**Crystals of space group P-4m2 that contain phosphorus: elastic constant C33, lattice parameter a and elastic constant C44**

We calculated the elastic constant C33, lattice parameter a and elastic constant C44 of 8 crystals of space group P-4m2 that contain phosphorus. The method was PET-OMat-S+D3(BJ), and the program was UPET.

| crystal | C33 (GPa) | a (Å) | C44 (GPa) |
|---|---|---|---|
| Ga4Sb2AsP | 91 | 4.137 | 44.0 |
| GaIn5P6 | 97 | 4.108 | 44.2 |
| AlInP2 | 105 | 4.002 | 48.9 |
| AlGaIn2P4 | 107 | 3.999 | 49.0 |
| Ga3InP4 | 115 | 3.921 | 54.3 |
| ZrTiCo2P2 | 335 | 3.900 | 99.3 |
| Al4AsP3 | 123 | 3.893 | 58.1 |
| Al3CuP2Se2 | 112 | 3.870 | 48.0 |

Ga4Sb2AsP has the largest lattice parameter a in the table, 4.137 Å. Al3CuP2Se2 has the smallest, 3.870 Å. As a rule, the elastic constant C33 is lower where the lattice parameter a is larger. The rule does not always hold. Compare ZrTiCo2P2 and Al3CuP2Se2: lattice parameter a 3.900 Å and 3.870 Å, elastic constant C33 335 GPa and 112 GPa. Here the crystal with the larger lattice parameter a has the higher elastic constant C33, against the trend. Group the crystals that contain gallium. There are 4 of them, with a mean lattice parameter a of 4.041 Å. The others average 3.916 Å.